I run PBEsol calculations in VASP 6.6.1 for 11 crystals that contain titanium, and the table shows the resulting mean nearest-neighbour distance, density and formation energy. The mean atomic mass is not a calculated result. It follows from the formula alone.

```
crystal      structure  mean nearest-neighbour distance (Å)  mean atomic mass (u)  density (g/cm³)  formation energy (eV/atom)
Ti3Co       Cu3Au type                                 2.74                  50.6              5.8                     -0.0221
Ti2NiW          P4/mmm                                 2.64                  84.6              9.8                     -0.2178
TiIn2Co5N2      I4/mmm                                 2.08                  60.0              8.7                     -0.2927
Ti4TaW3C4           Cm                                 2.09                  81.0             10.7                     -0.4787
TiCrAlC           P3m1                                 2.17                  34.7              4.8                     -0.4933
HfTiSi2           Pmmm                                 2.69                  70.6              7.6                     -0.5564
Ti2SnCN2          P3m1                                 2.16                  42.4              6.6                     -0.7315
TiAlBi2O6         I4mm                                 1.94                  58.9              7.9                     -2.1437
CdTiO3            Pnma                                 2.02                  41.7              6.3                     -2.3385
La2TiGaO6          R-3                                 2.07                  49.1              6.8                     -3.0484
Zr2TiNbO8          I-4                                 1.94                  37.6              5.8                     -3.1772
```

I see a tendency for the mean nearest-neighbour distance to be larger in crystals whose formation energy is higher. Compare TiIn2Co5N2 with HfTiSi2. The formation energy is -0.2927 eV/atom for TiIn2Co5N2 and -0.5564 eV/atom for HfTiSi2. The mean nearest-neighbour distance is 2.08 Å and 2.69 Å. So TiIn2Co5N2 has the higher formation energy and yet the smaller mean nearest-neighbour distance.